The values of Young's modulus and formation energy shown here for 10 crystals that contain antimony come from LDA calculations carried out in CP2K.

| crystal | Young's modulus (GPa) | formation energy (eV/atom) |
|---|---|---|
| Al2In2SbAsP2 (Pmm2) | 88.71 | -0.297 |
| SbAsI6 (R3) | 22.38 | -0.672 |
| Al2SbAs (P-4m2) | 92.61 | -0.316 |
| SnSb (rock salt) | 77.35 | 0.013 |
| Ga3SbAs2 (P3m1) | 96.82 | -0.241 |
| GaAlSb2 (Pmn2_1) | 82.40 | -0.162 |
| AlIn3Sb3P (R3m) | 67.81 | -0.138 |
| Al4SbAs3 (Amm2) | 99.67 | -0.390 |
| NiSbTe4 (P2/m) | 50.16 | -0.053 |
| CsHgSb (P6_3/mmc) | 36.43 | -0.434 |

- Of all the entries, SnSb comes out with the highest formation energy (0.013 eV/atom) and SbAsI6 with the lowest formation energy (-0.672 eV/atom).
- There is no clear trend linking the formation energy to the Young's modulus in this set.
- The 5 crystals that contain arsenic have a mean formation energy of -0.383 eV/atom, compared with -0.155 eV/atom for the rest.